Crystals that contain tantalum: density, Debye temperature, Young's modulus and maximum zone-centre phonon frequency without LO shift

The table below lists the density, Debye temperature, Young's modulus and maximum zone-centre phonon frequency without LO shift of 19 crystals that contain tantalum. All values were calculated with LDA in GPAW.

| crystal | density (g/cm³) | elastic Debye temperature (K) | Young's modulus (GPa) | max. phonon at Γ, no LO shift (cm⁻¹) |
|---|---|---|---|---|
| TaVF (Cm) | 10.76 | 356.8 | 179.3 | 420 |
| TiTaMo2 (Heusler) | 11.33 | 288.0 | 143.1 | 274 |
| TaMnAlIr (F-43m) | 13.92 | 425.1 | 333.6 | 316 |
| TiTaGe2 (Amm2) | 9.87 | 295.6 | 131.6 | 320 |
| TaNbW2 (F-43m) | 16.58 | 309.7 | 243.9 | 239 |
| Ba2TaSbO6 (Fm-3m) | 7.53 | 392.6 | 166.4 | 801 |
| TaNbRuW (F-43m) | 15.00 | 383.0 | 321.9 | 247 |
| Ta3Nb (P4/mmm) | 15.38 | 258.9 | 166.6 | 197 |
| TaRuW2 (F-43m) | 17.71 | 360.1 | 334.9 | 195 |
| TaNbAs2 (Imm2) | 10.50 | 401.5 | 257.4 | 279 |
| TaBeSi (P6_3/mmc) | 9.78 | 520.7 | 320.7 | 734 |
| TaN (rock salt) | 15.81 | 458.4 | 374.8 | 420 |
| TiTaNb2 (Heusler) | 10.28 | 211.8 | 75.4 | 215 |
| TaP (I4_1md) | 11.59 | 438.1 | 315.5 | 415 |
| TaC (rock salt) | 14.95 | 599.0 | 588.7 | 569 |
| Ta3InC (Pm-3m) | 14.29 | 164.2 | 60.7 | 671 |
| TaFeSb (half-Heusler) | 12.00 | 378.2 | 260.3 | 284 |
| TiTaRuW (F-43m) | 14.31 | 339.7 | 240.6 | 293 |
| TaPt (Pmma) | 20.01 | 334.1 | 328.6 | 183 |

The Debye temperature and the Young's modulus tend to go together in this table: a higher Debye temperature usually comes with a higher Young's modulus. Ba2TaSbO6 and TaPt go against this trend. Ba2TaSbO6 has the higher Debye temperature of the two (392.6 K against 334.1 K), yet its Young's modulus (166.4 GPa) is lower than that of TaPt (328.6 GPa). The Young's modulus is highest for TaC (588.7 GPa) and lowest for Ta3InC (60.7 GPa).